Calculated formation energy, longitudinal speed of sound and Young's modulus of crystals that contain scandium

For this exercise we took 17 crystals that contain scandium and calculated their formation energy, longitudinal speed of sound and Young's modulus with MACE-MPA-0, using MACE. The results are in the table.

| crystal | formation energy (eV/atom) | longitudinal speed of sound (km/s) | Young's modulus (GPa) |
|---|---|---|---|
| Sc2GaInS6 (P-6m2) | -1.0942 | 5.486 | 56.6 |
| ScNbNi2 (Pm) | -0.2955 | 5.022 | 85.5 |
| Y2Sc4As3Te3 (P-1) | -1.3785 | 4.793 | 107.2 |
| ScNbPb2O6 (Amm2) | -2.4110 | 4.526 | 114.6 |
| ScMnAu4 (C2/m) | -0.4524 | 3.653 | 120.8 |
| ScGaCu2O4 (P-6m2) | -1.9675 | 6.121 | 122.7 |
| LaY2ScSi4O14 (C2) | -3.3539 | 6.986 | 129.2 |
| ScAlO3 (P3m1) | -3.2799 | 6.763 | 129.5 |
| ScNbP2 (Pmc2_1) | -0.9142 | 6.368 | 147.8 |
| Sc2TiSiO7 (Cm) | -3.3869 | 8.057 | 153.2 |
| ScTaAlGa (Pmm2) | -0.3301 | 5.151 | 162.1 |
| Sc2GaN3 (P-6m2) | -1.2982 | 7.392 | 179.3 |
| MgSc4ZnO8 (F-43m) | -3.2426 | 7.938 | 182.1 |
| Sr2ScRuO6 (Fm-3m) | -2.6127 | 6.899 | 194.8 |
| Sc2TaNbO8 (Cmmm) | -3.2343 | 7.276 | 222.6 |
| ScZr2Ru3P3 (Amm2) | -1.1382 | 6.731 | 237.4 |
| LuScAl2O6 (P4/mmm) | -3.1558 | 7.780 | 325.1 |

Of all the crystals, Sc2TiSiO7 had the highest longitudinal speed of sound (8.057 km/s), while ScMnAu4 had the lowest (3.653 km/s). When we sorted the crystals by longitudinal speed of sound, the Young's modulus mostly rose along with it: where the longitudinal speed of sound was higher, the Young's modulus was usually higher too. The trend did not hold for every pair. Sc2TiSiO7 had the higher longitudinal speed of sound (8.057 km/s against 6.731 km/s), yet its Young's modulus (153.2 GPa) was lower than that of ScZr2Ru3P3 (237.4 GPa). Averaged over the 9 crystals that contain oxygen, the longitudinal speed of sound was 6.927 km/s. Averaged over the others, it was 5.575 km/s. ScAlO3 and ScZr2Ru3P3 had nearly the same longitudinal speed of sound (6.763 km/s and 6.731 km/s), but their Young's modulus differed clearly: 129.5 GPa against 237.4 GPa.